Using the unnamed code, I obtained the mean nearest-neighbour distance and minimum direct gap of 12 sheets that contain chlorine at the PBE+D3(BJ) level. These calculated values are listed in the table.

```
crystal,form,mean nearest-neighbour distance (Å),minimum direct gap (eV)
Zn2NCl,single layer,2.05,0.498
Zr2TiSnN4Cl4,2 layers,2.20,1.347
Cu2WP2Cl2,single layer,2.27,0.832
PdPtCl4,single layer,2.31,1.276
AlCl3,4 layers,2.33,5.265
GaTeCl,2 layers,2.35,2.269
NaNbCl6,2 layers,2.42,2.288
Re3Se4Cl,single layer,2.48,1.338
MgCl2,"parallel, Cl over Mg",2.51,5.948
LuYCl6,3 layers,2.60,4.815
LiBiBr2Cl2,single layer,2.67,3.281
LuTlAsCl,single layer,2.82,2.398
```

I find the largest mean nearest-neighbour distance for LuTlAsCl (2.82 Å) and the smallest mean nearest-neighbour distance for Zn2NCl (2.05 Å). On the whole, the minimum direct gap rises with the mean nearest-neighbour distance: where the mean nearest-neighbour distance is larger, the minimum direct gap is mostly larger too. An exception is Re3Se4Cl: its mean nearest-neighbour distance of 2.48 Å is larger than that of AlCl3 (2.33 Å), but its minimum direct gap is smaller, 1.338 eV compared with 5.265 eV. With mean nearest-neighbour distances of 2.31 Å and 2.33 Å, PdPtCl4 and AlCl3 are almost alike in this respect. Their minimum direct gaps, however, are distinctly different: 1.276 eV and 5.265 eV.